Listed are 10 crystals of space group I4_1/amd with their volume per atom and density, as calculated by PBE in VASP. The mean atomic mass is not a result of the calculations but follows from the formula.

\begin{tabular}{lrrr}
\hline
crystal & mean atomic mass (u) & volume per atom (Å³) & density (g/cm³) \\
\hline
Lu & 175.0 & 30.5 & 9.53 \\
Pb2O & 143.5 & 22.7 & 10.50 \\
Pd & 106.4 & 16.9 & 10.49 \\
Ru & 101.1 & 15.5 & 10.83 \\
Mo & 96.0 & 16.9 & 9.42 \\
CdCl & 73.9 & 29.3 & 4.18 \\
SnS3 & 53.7 & 31.2 & 2.86 \\
LiZn2 & 45.9 & 17.1 & 4.46 \\
HfSiO4 & 45.1 & 11.0 & 6.83 \\
SiO2 & 20.0 & 8.8 & 3.77 \\
\hline
\end{tabular}

Of the crystals listed, Ru has the highest density, at 10.83 g/cm³, and SnS3 the lowest, at 2.86 g/cm³. On the whole, the density is higher where the mean atomic mass is higher, although the tendency is not strict. An exception is seen for Lu and Ru: Lu has the higher mean atomic mass of the two (175.0 u against 101.1 u), yet its density is lower (9.53 g/cm³ against 10.83 g/cm³). Since density equals mean atomic mass over volume per atom, the larger volume per atom of Lu (30.5 Å³, compared with 15.5 Å³ for Ru) makes it the less dense crystal, even though its atoms are heavier. Volumes calculated with PBE are usually slightly larger than measured ones. The densities are therefore slightly too low.